# Results for crystals of three elements: volume per atom and formation energy

The volume per atom and formation energy in this table rest on calculations with WC in Quantum ESPRESSO and cover 6 crystals of three elements.

| crystal | volume per atom (Å³) | formation energy (eV/atom) |
|---|---|---|
| CsPbI3 (Pnma) | 43.77 | -1.197 |
| Cd2TeSe (R3m) | 31.29 | -0.438 |
| GeSnS4 (I-4) | 25.50 | -0.321 |
| In2CdO4 (spinel) | 13.86 | -1.504 |
| AgPO3 (R3m) | 13.48 | -1.189 |
| VAlFe2 (Heusler) | 11.24 | -0.456 |

The table places GeSnS4 at the top in formation energy with -0.321 eV/atom and In2CdO4 at the bottom with -1.504 eV/atom. Knowing the volume per atom of a crystal here says little about its formation energy.